# Maximum atomic spin moment and maximum gap near the Fermi level of point defects in crystals that contain strontium

For 6 point defects in crystals that contain strontium, the maximum atomic spin moment and maximum gap near the Fermi level were computed at the PBEsol+U level with SIESTA 5.4.2. The table gives the results. Before these calculations, all structures were relaxed with a different method, PBE.

| crystal | crystal structure | defect | max. spin moment of an atom (μB) | max. gap near the Fermi level (eV) |
|---|---|---|---|---|
| Sr2TiO4 | Fmmm | Sr vacancy, −2% biaxial strain in the (110) plane, cell of 34 atoms | 0.223 | 2.3 |
| SrWO4 | I4_1/amd | 12.5% V | 0.255 | 3.9 |
| NaSr2LaTi4O12 | P-42m | Na-on-Ti antisite, cell of 40 atoms | 0.298 | 2.3 |
| BaSrTi2O6 | P4mm | P-doped, cell of 40 atoms | 0.621 | 1.2 |
| Sr3Ti2O7 | I4/mmm | Ti vacancy, cell of 23 atoms | 0.725 | 1.8 |
| SrTiO3 | cubic perovskite | Ti-on-Sr antisite, cell of 40 atoms | 1.845 | 1.2 |

In most pairs of crystals, the one with the larger maximum atomic spin moment has the smaller maximum gap near the Fermi level. An exception appears between SrWO4 with 12.5% V (maximum atomic spin moment 0.255 μB, maximum gap near the Fermi level 3.9 eV) and the Sr vacancy in Sr2TiO4 (maximum atomic spin moment 0.223 μB, maximum gap near the Fermi level 2.3 eV). The maximum atomic spin moment is larger for SrWO4 with 12.5% V, but its maximum gap near the Fermi level is larger. No crystal in the table exceeds the maximum atomic spin moment of the Ti-on-Sr antisite in SrTiO3, and none falls below that of the Sr vacancy in Sr2TiO4.